### Band gaps of crystals that contain aluminium

This table gives calculated band gaps of 11 crystals that contain aluminium. The calculations were done with HSEsol in VASP. The geometries come from a prior relaxation with PBEsol. Mean atomic mass follows from the formula alone and is not a result of the calculations.

\begin{tabular}{lrrr}
\hline
crystal & structure & mean atomic mass (u) & band gap (eV) \\
\hline
LaAlSi & I4\_1md & 64.66 & 0.000 \\
AlBSbAs & R3m & 58.62 & 1.231 \\
AlInCu2O4 & R-3m & 41.61 & 2.031 \\
ScAlInN3 & P3m1 & 38.13 & 2.870 \\
Y2ScAl3N6 & P3m1 & 32.31 & 3.419 \\
AlGaAsN & P3m1 & 46.41 & 0.000 \\
AlBiO3 & R3 & 56.79 & 3.463 \\
Al3GaSb4 & P-43m & 79.71 & 1.143 \\
Al6SbAs5 & Cm & 54.86 & 1.766 \\
YAl2GaN4 & P-42m & 33.58 & 3.045 \\
Ga3AlN4 & Cm & 36.52 & 3.727 \\
\hline
\end{tabular}

In general, the band gap decreases as the mean atomic mass increases, though not in every case. The trend does not always hold. AlBiO3 has a higher mean atomic mass than AlInCu2O4 (56.79 u against 41.61 u), yet its band gap is larger: 3.463 eV compared with 2.031 eV.

The tendency likewise fails for AlBSbAs and AlGaAsN. With 58.62 u against 46.41 u, AlBSbAs has the higher mean atomic mass, while its band gap (1.231 eV) is larger than that of AlGaAsN (0.000 eV). Crystals that contain arsenic, 3 in number, average 0.999 eV in band gap, compared with 2.462 eV for the rest.

These results do not establish that all of the crystals can be synthesized, and some exist only as calculated structures.